# Calculated band gap, electron affinity and ionisation energy of films with (001) faces

In this round I calculated band gap, electron affinity and ionisation energy for 21 films with (001) faces using GPAW with HSE06@PBE, and I list the values here. I did not relax the structures in this step. They come from an earlier relaxation with PBEsol.

| crystal | crystal structure | film | band gap (eV) | electron affinity (eV) | ionisation energy (eV) |
|---|---|---|---|---|---|
| GeO2(001) | Pbcn | 7.2 Å | 3.82 | 4.99 | 8.8 |
| MgTa2O6(001) | P4_2/mnm | 18.4 Å | 4.70 | 4.07 | 8.8 |
| Li2PtF6(001) | P4_2/mnm | 18.3 Å | 4.60 | 3.93 | 8.5 |
| SiO2(001) | rutile | 9.4 Å | 4.49 | 3.64 | 8.1 |
| NbGaO4(001) | C2/m | 6.3 Å | 5.55 | 2.51 | 8.1 |
| LiGaO2(001) | P4_12_12 | 6.4 Å | 4.38 | 3.35 | 7.7 |
| ZrO2(001) | I4_1/amd | 13.3 Å | 5.10 | 2.04 | 7.1 |
| Ca3Mo3S4O8(001) | – | 8 Å, S at the surface | 2.90 | 4.21 | 7.1 |
| RbCl(001) | rock salt | 6.5 Å | 6.02 | 1.03 | 7.0 |
| Zn2Te3O8(001) | C2/c | 17.3 Å | 4.82 | 2.21 | 7.0 |
| CsCl(001) | rock salt | 6.9 Å | 5.88 | 0.90 | 6.8 |
| ZnO(001) | rock salt | 10.7 Å | 2.53 | 3.97 | 6.5 |
| PtI2(001) | P2_1/c | 13.6 Å | 1.21 | 5.16 | 6.4 |
| SnF2(001) | P4_12_12 | 10.3 Å | 3.89 | 2.33 | 6.2 |
| PbI2(001) | rutile | 7.1 Å | 2.25 | 3.76 | 6.0 |
| Mg5Zn2O7(001) | C2/m | 13.2 Å | 3.70 | 2.22 | 5.9 |
| PdPtSe4(001) | P2_1/c | 8.9 Å | 0.88 | 4.46 | 5.3 |
| Si(001) | diamond | 12.2 Å, H-capped | 1.73 | 3.59 | 5.3 |
| BaSe(001) | rock salt | 6.6 Å | 2.97 | 1.81 | 4.8 |
| PbTe(001) | rock salt | 12.9 Å | 1.42 | 3.33 | 4.8 |
| PbS(001) | rock salt | 14.8 Å | 1.12 | 3.35 | 4.5 |

Broadly, a crystal with a higher ionisation energy also has a larger band gap in these results. The trend fails for GeO2(001) and CsCl(001). GeO2(001) leads in ionisation energy, 8.8 eV to 6.8 eV, and yet its band gap of 3.82 eV is smaller than the 5.88 eV of CsCl(001).